The table below lists the formation energy, bulk modulus and density of 9 crystals that contain rhodium, calculated with PET-MAD-S 1.6 in UPET.

```
crystal             formation energy (eV/atom)  bulk modulus (GPa)  density (g/cm³)
AlRh (CsCl type)                       -1.1686               173.7              8.1
Th3AlGa2Rh3 (Amm2)                     -0.9806               111.4             10.6
BaRh2Sb2 (I4/mmm)                      -0.7774                53.8              7.7
LiIn2Rh (Heusler)                      -0.5072                95.5              8.4
RhIrMo6 (P-4m2)                        -0.0549               206.4             11.8
RhIrMo6 (Pm-3)                         -0.0544               201.2             11.8
RhMo3 (Pm-3n)                          -0.0262               206.2             10.7
Pt5Rh (P4/mmm)                         -0.0240               221.1             19.7
CuRh3 (Cu3Au type)                      0.0832               217.1             11.6
```

BaRh2Sb2 and Pt5Rh mark the lower and upper limits of the bulk modulus, with 53.8 GPa and 221.1 GPa respectively. On the whole, the higher the bulk modulus, the higher the density. The rule does not hold for every pair. Although CuRh3 has the higher bulk modulus (217.1 GPa, compared with 201.2 GPa for RhIrMo6 (Pm-3)), its density of 11.6 g/cm³ is lower than the 11.8 g/cm³ of RhIrMo6 (Pm-3). Averaged over the 3 crystals that contain molybdenum, the bulk modulus is 204.6 GPa. For the remaining crystals the mean is 145.4 GPa. Although the bulk modulus of Pt5Rh (221.1 GPa) is close to that of CuRh3 (217.1 GPa), their density differs clearly, at 19.7 g/cm³ and 11.6 g/cm³.